Calculations with PBEsol in SIESTA 5.4.2 gave the work function and density of states near the Fermi level of 11 films with (001) faces shown in the table. Before the property calculations, each structure was relaxed with r2SCAN.

```
crystal	crystal structure	film	work function (eV)	DOS within 0.2 eV of the Fermi level (states/eV per atom)
LaBi(001)	rock salt	9.8 Å	3.36	0.13
Sr2VO4(001)	I4/mmm	12.6 Å	1.34	0.35
ZrTiSi4(001)	C2/m	7.2 Å	4.10	0.42
HfTa2Ge6(001)	C222	20.5 Å	4.17	0.47
BaPtGe(001)	P2_13	10.1 Å	2.52	0.53
CuPSe(001)	Pnma	8.0 Å	4.95	0.56
Ni3Se4(001)	C2/m	15.8 Å	5.24	0.69
CoNiB2(001)	P2_1/m	5.3 Å	4.36	0.70
Pd4Se(001)	P-42_1c	5.6 Å	4.95	0.87
NiRuMo(001)	C2/m	12.0 Å	4.57	1.12
RhRu(001)	C2/m	8.2 Å	4.99	1.42
```

Among the crystals listed, work function is largest for Ni3Se4(001) and smallest for Sr2VO4(001), with 5.24 eV and 1.34 eV respectively. Density of states near the Fermi level and work function tend to rise together across the table. One exception: density of states near the Fermi level is 1.12 states/eV per atom for NiRuMo(001) and 0.69 states/eV per atom for Ni3Se4(001), while work function is 4.57 eV for NiRuMo(001) and 5.24 eV for Ni3Se4(001), so the work function of NiRuMo(001) is smaller despite its higher density of states near the Fermi level. Crystals that contain selenium (3 entries) have a mean work function of 5.05 eV, the others one of 3.68 eV.